**Table of band gaps for crystals that contain selenium**

For 16 crystals that contain selenium, the band gaps were calculated at the HSE06+D3(BJ) level using VASP 6.6.1. The results are collected in the following table. Structural relaxation was carried out separately, with PBEsol, prior to these calculations. The mean atomic mass follows from the formula alone and is not computed.

\begin{tabular}{lrrr}
\hline
crystal & structure & mean atomic mass (u) & band gap (eV) \\
\hline
Na3SbSe4 & I-43m & 63 & 1.82 \\
CdHgTeSe & R3m & 130 & 0.17 \\
LaAgSeO & P3m1 & 85 & 0.92 \\
Mg2TeSe & Pmn2\_1 & 64 & 2.85 \\
CdPbTeSe & P3m1 & 132 & 1.23 \\
Na3BiSe4 & I-43m & 74 & 0.68 \\
ZnSe & P6\_3mc & 72 & 2.55 \\
MgSe & wurtzite & 52 & 3.65 \\
Sn2Se3S & C2 & 84 & 2.15 \\
Na3PSe2S2 & P2\_1 & 40 & 2.49 \\
ZnBeTeSe & P3m1 & 70 & 2.42 \\
Zn3HgSe4 & Pm & 89 & 1.58 \\
Na3AsSe4 & I-43m & 57 & 1.35 \\
HgSe & wurtzite & 140 & 0.00 \\
Mg4TeSe3 & Cm & 58 & 2.95 \\
Cd2SeS & P3m1 & 84 & 1.74 \\
\hline
\end{tabular}

The band gap ranges from 0.00 eV for HgSe to 3.65 eV for MgSe. Crystals with a higher mean atomic mass tend to have a smaller band gap.

An exception: ZnSe has a higher mean atomic mass than Na3AsSe4 (72 u and 57 u), but the band gap of ZnSe, 2.55 eV, is larger than that of Na3AsSe4, 1.35 eV. The series Na3AsSe4 1.35 eV, Na3SbSe4 1.82 eV, Na3BiSe4 0.68 eV varies only one element down a group of the periodic table. The band gap does not move consistently in either direction.

The calculations leave open whether each of these crystals can be made. Some exist only on paper.